# Point defects in crystals that contain fluorine, gap between filled and empty levels and maximum atomic spin moment

Listed below are gap between filled and empty levels and maximum atomic spin moment of 8 point defects in crystals that contain fluorine. All values were calculated with PBEsol using VASP 6.6.1.

```
crystal	crystal structure	defect	gap between filled and empty levels (eV)	max. spin moment of an atom (μB)
Ba2BrClF2	P4mm	H interstitial, cell of 25 atoms	1.478	0.301
BaSrLi2F6	P4/mmm	12.5% Cd	0.358	0.245
K2PtF6	P-3m1	8.33% O	0.109	0.530
Pb2BrClF2	P4mm	F vacancy, cell of 23 atoms	0.029	0.078
Li2ZrF6	P-31m	Li vacancy, cell of 26 atoms	0.000	0.082
CrF3	R-3c	12.5% Zn	0.000	2.791
Cs2PtF6	Fm-3m	16.7% O	0.000	0.506
LiF	rock salt	Li vacancy, cell of 31 atoms	0.000	0.079
```

Gap between filled and empty levels and maximum atomic spin moment show no clear relation in this table.